The table lists the minimum optical phonon frequency, density and formation energy of 9 crystals of three elements, calculated with PET-OMat-S in UPET 0.3.1.

| crystal | min. optical phonon at Γ (cm⁻¹) | density (g/cm³) | formation energy (eV/atom) |
|---|---|---|---|
| Co2TeC (Pmn2_1) | 97.1 | 7.92 | 0.2509 |
| TiCuRu2 (R3m) | -43.5 | 9.19 | 0.1269 |
| CuAg2Sn (Pmm2) | 47.9 | 9.24 | 0.0403 |
| TiMoGe (P3m1) | 130.9 | 7.15 | 0.0038 |
| TiVSi4 (Amm2) | 174.5 | 4.25 | -0.4314 |
| SrPtSi3 (I4mm) | 117.3 | 6.47 | -0.6524 |
| Nb4AsP3 (C2) | 143.4 | 6.75 | -0.8952 |
| Ta4Nb2N3 (Cm) | 109.6 | 12.93 | -0.9246 |
| Al5CoRh4 (P4/m) | 132.0 | 7.64 | -0.9797 |

Where the density is higher, the minimum optical phonon frequency is usually lower, although the relation is not strict. Ta4Nb2N3 does not follow this pattern: its density is higher than that of TiCuRu2 (12.93 g/cm³ against 9.19 g/cm³), yet its minimum optical phonon frequency is higher (109.6 cm⁻¹ against -43.5 cm⁻¹). Comparing Al5CoRh4 with SrPtSi3 gives a further exception. Although the density is higher for Al5CoRh4 (7.64 g/cm³) than for SrPtSi3 (6.47 g/cm³), the minimum optical phonon frequency of Al5CoRh4 (132.0 cm⁻¹) is higher than that of SrPtSi3 (117.3 cm⁻¹). The density ranges from 4.25 g/cm³ for TiVSi4 to 12.93 g/cm³ for Ta4Nb2N3. A negative value in this table denotes an imaginary frequency, which indicates that the structure is not stable in this form.